For 10 films with (11-20) faces we calculated the electron affinity, ionisation energy and mean nearest-neighbour distance with PBEsol, using GPAW, and collected the results in the table below.

```
crystal,crystal structure,film,electron affinity (eV),ionisation energy (eV),mean nearest-neighbour distance (Å)
Hf2NiPtGe2(11-20),R3m,4.2 Å,3.90,4.14,2.45
CaBe2As2(11-20),P-3m1,3.9 Å,2.64,4.54,2.35
TlBiS2(11-20),R-3m,8.2 Å,3.38,4.73,2.69
GaInSbAs(11-20),R3m,8.6 Å,3.99,4.78,2.54
CuAgBrCl(11-20),P3m1,4.0 Å,3.64,5.12,2.30
BeGeAs2(11-20),P3m1,9.5 Å,4.69,5.14,2.27
Cd4AsPCl2(11-20),–,"9 Å, As at the surface",4.38,5.22,2.51
Al2AsP(11-20),R3m,13.8 Å,4.68,5.49,2.38
AlInAsP(11-20),P3m1,4.1 Å,3.76,5.62,2.39
MgZn3S4(11-20),P3m1,3.8 Å,3.21,6.42,2.26
```

Knowing the ionisation energy of a crystal in this table tells you little about its electron affinity.